### Calculated elastic constant C44, mean nearest-neighbour distance, formation energy and longitudinal speed of sound of crystals of three elements

The table lists 6 crystals of three elements with their elastic constant C44, mean nearest-neighbour distance, formation energy and longitudinal speed of sound. All values were calculated with PBE in the unnamed plane-wave code.

| crystal | structure | C44 (GPa) | mean nearest-neighbour distance (Å) | formation energy (eV/atom) | longitudinal speed of sound (km/s) |
|---|---|---|---|---|---|
| Li2SnF6 | P-31m | 38 | 2.02 | -2.73 | 4.96 |
| Sr6GaN5 | P6_3/mcm | 16 | 2.37 | -0.58 | 4.73 |
| Li2MgBi | P4/mmm | 21 | 3.10 | -0.35 | 3.66 |
| HfTaN | P4/nmm | 53 | 2.22 | -0.71 | 4.70 |
| Ge3Sn3N8 | R3 | 53 | 1.91 | 0.28 | 5.77 |
| BaPbO3 | cubic perovskite | 51 | 2.36 | -1.65 | 4.75 |

Crystals with a higher longitudinal speed of sound mostly have a smaller mean nearest-neighbour distance. There are exceptions. Among the departures from this tendency is Sr6GaN5. Its longitudinal speed of sound of 4.73 km/s exceeds the 4.70 km/s of HfTaN, whereas its mean nearest-neighbour distance (2.37 Å) is larger than the 2.22 Å found for HfTaN. The longitudinal speed of sound averages 5.07 km/s over the 3 crystals that contain nitrogen. Over the other crystals it averages 4.46 km/s.